Table of calculated substitution energy, change in volume per atom and maximum gap near the Fermi level for point defects in crystals that contain germanium

We calculated the substitution energy, change in volume per atom and maximum gap near the Fermi level of 9 point defects in crystals that contain germanium using r2SCAN as implemented in GPAW 26.7.0, and the results are collected in the following table.

| crystal | crystal structure | defect | substitution energy (eV) | change in volume (%) | max. gap near the Fermi level (eV) |
|---|---|---|---|---|---|
| Si4Ge | Cm | Mg-doped, cell of 30 atoms | 2.3 | 1.841 | 0.5 |
| Si13Ge3 | Cm | Ga-doped, cell of 32 atoms | 0.6 | 0.485 | 0.5 |
| SiGe3O8 | Pmmm | Sb-doped, cell of 48 atoms | 3.6 | 3.100 | 2.5 |
| HfGeSn2O8 | Immm | In-doped, cell of 24 atoms | 2.4 | 1.462 | 2.3 |
| Si7Ge | Pm | As-doped, cell of 32 atoms | 0.5 | −0.020 | 0.4 |
| Si2GeN4 | Imma | O-doped, cell of 28 atoms | −0.5 | 1.079 | 2.3 |
| Ge2SiN4 | spinel | In-doped, cell of 28 atoms | 2.9 | 3.076 | 1.5 |
| Si3Ge | Pmma | Ga-doped, cell of 32 atoms | 0.7 | 0.583 | 0.5 |
| SiGe5 | C2/m | Al-doped, cell of 24 atoms | 0.4 | 0.546 | 0.3 |

The largest change in volume per atom in the table is found for Sb-doped SiGe3O8, at 3.100 %, and the smallest for As-doped Si7Ge, at −0.020 %. The substitution energy and the change in volume per atom tend to increase together, so that crystals whose substitution energy is higher mostly show a larger change in volume per atom. This trend does not hold for every pair, however. Of Ga-doped Si13Ge3 and O-doped Si2GeN4, Ga-doped Si13Ge3 has the higher substitution energy (0.6 eV against −0.5 eV), yet its change in volume per atom (0.485 %) is smaller than that of O-doped Si2GeN4 (1.079 %). The defects are neutral. Their energies refer to the exchange of atoms with the pure elements.